Effective electron mass and ionisation energy of single layers

Below are the effective electron mass and ionisation energy of 8 single layers. All values were calculated with LDA using Quantum ESPRESSO 7.5. For the geometry, we relied on structures relaxed earlier with PBE+D3(BJ).

```
crystal  electron mass (mₑ)  ionisation energy (eV)
HfIN                    0.7                     5.2
ZrNCl                   0.6                     6.9
MoS2                    0.5                     6.2
HfS2                    0.4                     6.5
Ge2CO2                  0.3                     7.9
WS2                     0.3                     5.9
InSe                    0.2                     6.2
GaSe                    0.1                     6.1
```

We see no clear relation between the effective electron mass and the ionisation energy in this table. None of the other crystals reaches the effective electron mass of HfIN, which is 0.7 mₑ, and none goes below that of GaSe, which is 0.1 mₑ.